Calculations with r2SCAN in VASP supplied the formation energy, band gap and volume per atom shown for the 10 crystals that contain bromine in this table. Unlike the other columns, the mean atomic mass comes from the formula alone and not from the calculations.

```
crystal,formation energy (eV/atom),band gap (eV),volume per atom (Å³),mean atomic mass (u)
Cs3CoBr5 (I4/mcm),-1.7398,2.02,39.55,95.24
InCdBr3 (Pnma),-1.0499,2.47,30.93,93.39
Cs2ZrI3Br3 (R3m),-1.8364,2.32,42.04,108.61
Ca2SnPBr3 (P4/mmm),-1.5470,0.00,29.59,67.08
K2PbBr6 (P4/mnc),-1.3450,0.95,34.13,84.98
Cs2BrCl (Heusler),-2.1694,5.55,38.06,95.29
Cs4GePb3Br12 (Im-3m),-1.5242,1.69,39.88,109.24
GaSnBr5 (Immm),-0.8190,0.58,33.37,83.99
CsAg2Br3 (Cmcm),-1.0821,2.61,34.80,98.06
K2PbBrF6 (Fm-3m),-2.0659,0.00,22.50,47.93
```

The band gap and the mean atomic mass move largely in step, and a higher mean atomic mass is found mostly among the crystals whose band gap is larger. Compare InCdBr3 with Cs4GePb3Br12. The former has the larger band gap, 2.47 eV against 1.69 eV, but its mean atomic mass is lower, 93.39 u against 109.24 u. Separating out the 5 crystals that contain caesium gives a mean band gap of 2.84 eV for that group and 0.80 eV for the remainder.